All entries in the table below, the maximum shift of a host atom, defect formation energy and outward shift of the neighbours of 10 point defects in crystals that contain titanium, are results of calculations with PBEsol performed in Quantum ESPRESSO 7.5.

```
crystal     crystal structure                                               defect  max. shift of a host atom (Å)  defect formation energy (eV)  mean outward shift of neighbours (Å)
Ba3TiAl2O8                 Cm            O vacancy (site 8 of 8), cell of 27 atoms                           0.10                           5.8                                -0.081
HfTi2                   P-3m1                  Ti-on-Hf antisite, cell of 24 atoms                           0.04                           0.1                                -0.021
TiTaNb2N4                P3m1  N vacancy (next to 3 Nb and 3 Ta), cell of 31 atoms                           0.02                           4.6                                 0.015
Ba2SrTi3O9               P4mm           Ba vacancy (site 1 of 2), cell of 29 atoms                           0.10                           8.9                                 0.021
Ti2MnCo               Heusler                         Ti vacancy, cell of 31 atoms                           0.09                           4.1                                 0.024
HfTi3N4                  R-3m           Ti vacancy (site 1 of 2), cell of 31 atoms                           0.08                           4.0                                 0.072
HfTi3O8                  Cmmm           Ti vacancy (site 2 of 2), cell of 23 atoms                           0.15                          15.5                                 0.117
Ti3WO8                   Cmmm           Ti vacancy (site 1 of 2), cell of 23 atoms                           0.16                           4.1                                 0.124
CaTiSiO5                 C2/c                  Ti-on-Si antisite, cell of 32 atoms                           0.19                          -0.1                                 0.153
RbTiPBr2                P-6m2                   Br-on-P antisite, cell of 35 atoms                           0.22                          -1.7                                 0.219
```

As a rule, crystals with a larger maximum shift of a host atom also tend to have a larger outward shift of the neighbours, though the tendency is not strict. The tendency breaks down for the O vacancy in Ba3TiAl2O8 and the Ti vacancy in HfTi3N4: the O vacancy in Ba3TiAl2O8 has the larger maximum shift of a host atom of the two (0.10 Å against 0.08 Å), yet its outward shift of the neighbours (-0.081 Å) is smaller than that of the Ti vacancy in HfTi3N4 (0.072 Å). The outward shift of the neighbours is largest for the Br-on-P antisite in RbTiPBr2 (0.219 Å) and smallest for the O vacancy in Ba3TiAl2O8 (-0.081 Å). We treat the defects as neutral, and take the pure elements as the source and sink of the exchanged atoms.